Crystals of three elements: basal-plane lattice thermal conductivity at 300 K and Debye temperature

Entries: 6 crystals of three elements. For each, basal-plane lattice thermal conductivity at 300 K and Debye temperature as calculated with PBEsol (Quantum ESPRESSO).

| crystal | basal-plane lattice thermal conductivity at 300 K (W/(m K)) | elastic Debye temperature (K) |
|---|---|---|
| Na2HgO2 (I4/mmm) | 4.3 | 264.9 |
| B3AsN2 (I-4m2) | 140.8 | 1133.3 |
| AlGa2N3 (I-4m2) | 133.1 | 680.1 |
| LiBeP (P4/nmm) | 12.4 | 665.4 |
| Sc2AlN3 (P-3m1) | 23.5 | 925.4 |
| CdHgS2 (P3m1) | 2.2 | 185.3 |

Where the basal-plane lattice thermal conductivity at 300 K is higher, the Debye temperature is mostly higher too. Counterexample: basal-plane lattice thermal conductivity at 300 K of AlGa2N3 is higher than that of Sc2AlN3 (133.1 W/(m K), 23.5 W/(m K)), yet the Debye temperature of AlGa2N3 is lower (680.1 K, 925.4 K).